**Crystals of space group I-4m2: minimum optical phonon frequency, longitudinal speed of sound and Debye temperature**

This table lists the minimum optical phonon frequency, longitudinal speed of sound and Debye temperature of 13 crystals of space group I-4m2, calculated with PET-OMAD-S in UPET.

| crystal | min. optical phonon at Γ (cm⁻¹) | longitudinal speed of sound (km/s) | elastic Debye temperature (K) |
|---|---|---|---|
| InB2P3 | 97.7 | 6.92 | 515.8 |
| TiNiRuSi2 | 131.2 | 6.41 | 432.9 |
| Si5Sn | 75.6 | 6.25 | 403.9 |
| Mg2Zn2CdS5 | 52.3 | 5.19 | 302.5 |
| BaMgAl3 | 108.3 | 5.16 | 351.9 |
| AlIn2AsN2 | 65.7 | 5.02 | 286.7 |
| Ga3SbP2 | 63.7 | 4.86 | 319.9 |
| AlIn2As2N | 62.8 | 4.84 | 309.6 |
| Al2GaSbAs2 | 66.5 | 4.82 | 307.5 |
| Zn2BeSe3 | 65.2 | 4.68 | 310.7 |
| Al3Ga2In2As7 | 39.2 | 4.67 | 293.5 |
| Cd4HgS5 | 29.3 | 3.88 | 199.0 |
| SrCuAuGe2 | 20.4 | 3.47 | 188.1 |

A higher Debye temperature goes, for most of the crystals, with a higher minimum optical phonon frequency. Ga3SbP2 and Al2GaSbAs2 run against the tendency: with a Debye temperature of 319.9 K against 307.5 K, Ga3SbP2 has the higher Debye temperature, whereas its minimum optical phonon frequency, 63.7 cm⁻¹ against 66.5 cm⁻¹, is lower. The data set includes crystals that exist only on paper. Whether each of them can be made is not something these calculations reveal.